This memo covers 8 crystals that contain strontium. Their maximum atomic spin moment and formation energy come from revPBE calculations run in SIESTA 5.4.2 and are given in the table that follows.

<table>
<tr><th>crystal</th><th>structure</th><th>max. spin moment of an atom (μB)</th><th>formation energy (eV/atom)</th></tr>
<tr><td>SrRu2PbO6</td><td>Imm2</td><td>1.205</td><td>-1.3235</td></tr>
<tr><td>BaSrVSbO6</td><td>Pm</td><td>0.668</td><td>-2.2830</td></tr>
<tr><td>Sr2ZrRuO6</td><td>I4/m</td><td>1.372</td><td>-2.4932</td></tr>
<tr><td>Sr2MnCoO5</td><td>P4/mmm</td><td>3.174</td><td>-2.0456</td></tr>
<tr><td>BaSrRu2O6</td><td>Imm2</td><td>1.253</td><td>-1.7359</td></tr>
<tr><td>Sr2VSbO6</td><td>Pm</td><td>0.694</td><td>-2.3031</td></tr>
<tr><td>Sr2NbRuO6</td><td>I4/m</td><td>0.744</td><td>-2.4726</td></tr>
<tr><td>Sr2VO4</td><td>I4/mmm</td><td>0.838</td><td>-2.7679</td></tr>
</table>

The formation energy spans a range from -2.7679 eV/atom for Sr2VO4 up to -1.3235 eV/atom for SrRu2PbO6. No clear trend links formation energy to maximum atomic spin moment in this set of crystals.

The calculations cover structures regardless of whether they can be made. Some of these crystals exist only on paper.